The table lists the Young's modulus and elastic constant C13 of 10 crystals of space group P3m1, calculated with SevenNet-l3i5+D3(BJ) in SevenNet.

```
crystal     Young's modulus (GPa)  C13 (GPa)
Si5PbC6                       260        111
Al4As3P                        85         47
GaInAs2                        64         35
TiSn2Se3S3                     50         16
HfSnSe3S                       48         16
Mg3Cd3Se5S                     39         37
CdHgS2                         35         44
Zn2PCl                         29         14
CdPb2I6                        14          8
Sr2I3Br                        14          9
```

In general, the Young's modulus is higher where the elastic constant C13 is higher. CdHgS2 and TiSn2Se3S3 are one exception to this tendency: CdHgS2 has the higher elastic constant C13 (44 GPa against 16 GPa), yet its Young's modulus is lower (35 GPa against 50 GPa).

Calculations of this kind do not show whether all of these crystals can be made. Some of them exist only on paper.